The table lists density of states near the Fermi level and work function for 8 films that contain hafnium. All values were calculated with HSE06 in the unnamed plane-wave code. The calculations start from structures that had already been relaxed with PBEsol.

| crystal | crystal structure | film | DOS within 0.2 eV of the Fermi level (states/eV per atom) | work function (eV) |
|---|---|---|---|---|
| Hf2ZnIn4(100) | – | 10 Å, Zn at the surface | 0.668 | 3.867 |
| Hf2In5(100) | – | 10 Å, In at the surface | 0.556 | 3.806 |
| Hf2Ge2SbP(100) | – | 8 Å, P at the surface | 0.447 | 4.302 |
| Hf2AsP(11-20) | P6_3/mmc | 3.7 Å | 0.365 | 4.601 |
| MgHf2In4(100) | – | 10 Å, Mg at the surface | 0.718 | 3.621 |
| Hf2TaSi2(100) | – | 14 Å, Hf at the surface | 0.492 | 3.974 |
| Hf2In4Tl(100) | – | 10 Å, Tl at the surface | 0.569 | 3.794 |
| Hf13Ti2Si10(101) | – | 8 Å, Ti at the surface | 0.540 | 3.897 |

The work function and the density of states near the Fermi level mostly move in opposite directions. Where the work function is larger, the density of states near the Fermi level is usually lower. The tendency does not hold for every pair. For Hf2ZnIn4(100), the work function is larger than for Hf2In5(100) (3.867 eV and 3.806 eV), but the density of states near the Fermi level is higher (0.668 states/eV per atom and 0.556 states/eV per atom).